**Table of formation energy and lattice parameter a for crystals of space group P-42_1m**

Below are the formation energy and lattice parameter a of 10 crystals of space group P-42_1m. Each value was computed with PBE+U in VASP.

\begin{tabular}{lrr}
\hline
crystal & formation energy (eV/atom) & a (Å) \\
\hline
Sr2CrB2O7 & -2.85 & 7.53 \\
Gd2Zn2SiO7 & -3.01 & 7.74 \\
La2Zn2CrO7 & -2.71 & 8.04 \\
Eu2CoSi2O7 & -3.06 & 8.10 \\
Sr2Mn2GeO7 & -2.42 & 8.28 \\
Sr2NiSn2O7 & -2.21 & 8.37 \\
Na2V2CoO7 & -2.20 & 8.39 \\
Na2V2MnO7 & -2.32 & 8.53 \\
Ca2MnSn2O7 & -2.33 & 8.69 \\
K2MnSe2O7 & -1.61 & 8.98 \\
\hline
\end{tabular}

As a rule, a higher formation energy goes with a larger lattice parameter a, though not in every case. Compare Sr2CrB2O7 (formation energy -2.85 eV/atom, lattice parameter a 7.53 Å) with Eu2CoSi2O7 (formation energy -3.06 eV/atom, lattice parameter an 8.10 Å). The formation energy is higher for Sr2CrB2O7, but the lattice parameter a is smaller, contrary to the tendency. A further case is given by Sr2NiSn2O7, whose formation energy is -2.21 eV/atom and thus higher than that of Ca2MnSn2O7 (-2.33 eV/atom). Its lattice parameter a, however, is smaller: 8.37 Å for Sr2NiSn2O7 against 8.69 Å for Ca2MnSn2O7. Of the crystals listed, K2MnSe2O7 has the highest formation energy, -1.61 eV/atom, and Eu2CoSi2O7 has the lowest, -3.06 eV/atom.